**Lattice parameter a and band gap of crystals of space group C222 that contain oxygen**

All values in the table are calculated results: the lattice parameter a and band gap of 6 crystals of space group C222 that contain oxygen, obtained with optB88-vdW in CP2K.

```
crystal  a (Å)  band gap (eV)
ZrTi3O8  5.454            2.2
HfTi3O8  5.437            2.2
Ti3GeO8  5.344            2.3
Si2SnO6  5.218            3.3
TiSi2O6  5.147            4.1
Si2GeO6  5.142            4.5
```

Crystals with a larger band gap mostly have a smaller lattice parameter a.